### Mean nearest-neighbour distance and effective hole mass of crystals that contain lithium

Here we present mean nearest-neighbour distance and effective hole mass for 10 crystals that contain lithium, all calculated with AM05 in VASP.

```
crystal,structure,mean nearest-neighbour distance (Å),hole mass (mₑ)
Li9Sb2As,Cmcm,2.6097,0.45
Li4AsH,I4_1/a,1.9852,1.00
NaLiSO,P3m1,2.0176,1.14
Li6SbAs,Amm2,2.5899,0.44
RbLiSO,P3m1,2.1171,2.57
Li2Se,antifluorite,2.5943,0.58
LiPN2,I-42d,1.7546,1.21
KLi2Sb,Heusler,3.1021,0.23
Li7TaO6,R3,1.9322,1.17
Li18SbAs5,P-62m,2.5591,0.46
```

KLi2Sb shows the largest mean nearest-neighbour distance in the table, at 3.1021 Å, while LiPN2 shows the smallest, at 1.7546 Å. As a general tendency, the mean nearest-neighbour distance is smaller in crystals whose effective hole mass is larger. The trend does not hold for RbLiSO and Li4AsH. Although RbLiSO has the larger effective hole mass (2.57 mₑ versus 1.00 mₑ), its mean nearest-neighbour distance of 2.1171 Å is larger than the 1.9852 Å of Li4AsH.